The table below gives the lattice parameter c, formation energy and lattice parameter b of 11 crystals of space group C2 that contain molybdenum, as calculated with PBEsol in GPAW.

```
crystal,c (Å),formation energy (eV/atom),b (Å)
W2Mo4Si3,5.457,0.369,10.005
TiMoSi2Ge2,4.926,-0.452,8.372
W2MoSiGe5,6.732,-0.096,8.253
Mo3SiGe5,6.720,-0.263,8.230
Pd3Pt5Mo4,4.783,-0.313,8.227
Pd5Pt3Mo4,4.778,-0.251,8.204
Pd7PtMo4,4.775,-0.179,8.177
W2MoSi3Ge3,6.689,-0.214,8.114
W2MoSi4Ge2,6.656,-0.283,8.072
Mo3Si4Ge2,6.637,-0.429,8.058
TaAl2W3Mo2,4.995,-0.159,7.024
```

The lattice parameter b ranges from 7.024 Å for TaAl2W3Mo2 to 10.005 Å for W2Mo4Si3. When the crystals are compared by formation energy and by lattice parameter b, no clear connection between the two is found.